Mean nearest-neighbour distance and shear modulus across crystals that contain phosphorus

Here we give the mean nearest-neighbour distance and shear modulus for 9 crystals that contain phosphorus. These are calculated values, obtained with PET-OMAD-S in UPET.

\begin{tabular}{lrrr}
\hline
crystal & structure & mean nearest-neighbour distance (Å) & shear modulus (GPa) \\
\hline
Al4As3P & Cc & 2.4132 & 37.27 \\
Al3Ga5As5P3 & P3m1 & 2.4059 & 38.29 \\
Al2Pt4P3I3 & P3m1 & 2.4654 & 21.99 \\
Ga2CuPSeS & C222\_1 & 2.3133 & 34.81 \\
Al4GaInP6 & Cm & 2.3739 & 39.46 \\
In4AsP3 & Cc & 2.5546 & 28.69 \\
Al2AsP & P2\_1/m & 2.3723 & 33.36 \\
Zn3Cu3P4 & P-43m & 2.3388 & 30.15 \\
Ta4As3P & C2 & 2.5575 & 94.89 \\
\hline
\end{tabular}

We see no consistent pattern linking mean nearest-neighbour distance to shear modulus among these crystals. At the two ends of the shear modulus range stand Ta4As3P, at the top with 94.89 GPa, and Al2Pt4P3I3, at the bottom with 21.99 GPa. With almost equal mean nearest-neighbour distance, 2.5546 Å for In4AsP3 and 2.5575 Å for Ta4As3P, the two crystals still differ clearly in shear modulus: 28.69 GPa and 94.89 GPa.